Calculated formation energy, density and volume per atom of crystals that contain aluminium

The table lists the formation energy, density and volume per atom of 9 crystals that contain aluminium. All values were calculated with PBEsol in VASP.

| crystal | structure | formation energy (eV/atom) | density (g/cm³) | volume per atom (Å³) |
|---|---|---|---|---|
| Zr5Al2C3 | R-3m | -0.77 | 5.6 | 16.2 |
| Al6Ni3PtRu2 | P4/mmm | -0.73 | 8.0 | 12.7 |
| Al2Pt9Ge | P-3m1 | -0.58 | 17.8 | 14.7 |
| AlGa2AsP2 | C222_1 | -0.42 | 4.0 | 21.0 |
| Al2Ga3As5 | R3m | -0.36 | 4.6 | 22.8 |
| Al4Co3 | Cm | -0.36 | 5.3 | 12.7 |
| Al5CoAg | Cm | -0.13 | 4.8 | 14.9 |
| AlGaSbP3 | P3m1 | -0.11 | 3.7 | 23.2 |
| Al3Cu2Ag | C2 | -0.07 | 6.1 | 14.2 |

Al2Pt9Ge and Al5CoAg have nearly the same volume per atom: 14.7 Å³ and 14.9 Å³. Their density differs clearly: 17.8 g/cm³ against 4.8 g/cm³. Look at the volume per atom and the density side by side. Where the volume per atom is larger, the density is mostly lower. One exception is Al2Pt9Ge against Al4Co3. Al2Pt9Ge has the larger volume per atom (14.7 Å³ against 12.7 Å³). Yet its density is higher: 17.8 g/cm³ against 5.3 g/cm³. Density is mean atomic mass divided by volume per atom. Al2Pt9Ge has the larger volume per atom. But its mean atomic mass is 156.9 u, compared with 40.7 u for Al4Co3. That heavier mass makes Al2Pt9Ge the denser crystal.

Not every crystal in this list is known to be makeable. Calculations of this kind do not settle that. A few exist only on paper.